## Computed surface energy and mean nearest-neighbour distance of films with (110) faces that contain platinum

Here are 10 films with (110) faces that contain platinum with their surface energy and mean nearest-neighbour distance, calculated with SevenNet-l3i5 using SevenNet.

```
crystal           crystal structure    film  surface energy (J/m²)  mean nearest-neighbour distance (Å)
Fe4CoPt5(110)                P4/mmm   7.6 Å                    2.1                               2.4889
FeNi2Pt(110)                   Pmmm   6.3 Å                    2.0                               2.4771
VPtSi(110)             half-Heusler  10.3 Å                    1.4                               2.4719
TiPtGe(110)            half-Heusler   8.5 Å                    1.4                               2.5436
AuPt(110)                    P4/mmm   7.9 Å                    1.3                               2.7634
Pd4Pt2Si2Ge(110)               Amm2   6.9 Å                    1.2                               2.3990
AlPt(110)                    P4/mmm   6.8 Å                    1.1                               2.6476
NiPtSi2(110)                   P4mm   9.2 Å                    0.8                               2.3375
PtGe2(110)                     Pnnm  12.7 Å                    0.7                               2.5207
LiMg2Pt(110)                Heusler   6.8 Å                    0.6                               2.7356
```

The highest surface energy belongs to Fe4CoPt5(110) (2.1 J/m²), while LiMg2Pt(110) has the lowest (0.6 J/m²). The surface energy and the mean nearest-neighbour distance don't seem to be related in any clear way here.